### Crystals of four elements: calculated formation energy, density and volume per atom

Calculations with PBE in GPAW supply the formation energy, density and volume per atom of 10 crystals of four elements, and the table collects the results.

\begin{tabular}{lrrrr}
\hline
crystal & structure & formation energy (eV/atom) & density (g/cm³) & volume per atom (Å³) \\
\hline
MgZrAl2O6 & P4/mmm & -2.61 & 4.49 & 9.813 \\
ZrHfTi2N4 & Cccm & -1.68 & 8.08 & 10.828 \\
FeH2SeO5 & C2/c & -0.83 & 3.47 & 11.520 \\
Ti4CoNi3Si4 & Pm & -0.83 & 5.65 & 13.193 \\
TiTaCoRu & P4mm & -0.40 & 10.99 & 14.686 \\
MnCoCl2F2 & Cmmm & -1.36 & 3.75 & 16.443 \\
Sc2Ru2SiGe & Pmn2\_1 & -0.79 & 6.56 & 16.573 \\
NiCuAg4Sn2 & Pm & 0.04 & 9.37 & 17.517 \\
BaCoCuAs2 & I-4m2 & -0.50 & 6.55 & 20.776 \\
Al3GaSb2As2 & P3m1 & -0.26 & 4.20 & 26.880 \\
\hline
\end{tabular}

- The table suggests that the formation energy follows the volume per atom in the same direction, so that a larger volume per atom generally goes along with a higher formation energy.
- Sc2Ru2SiGe and TiTaCoRu run against this tendency. Sc2Ru2SiGe has the larger volume per atom (16.573 Å³ against 14.686 Å³), while its formation energy of -0.79 eV/atom is lower than the -0.40 eV/atom of TiTaCoRu.
- The volume per atom ranges from 9.813 Å³ for MgZrAl2O6 up to 26.880 Å³ for Al3GaSb2As2, so these two crystals mark the smallest and the largest volume per atom in the table.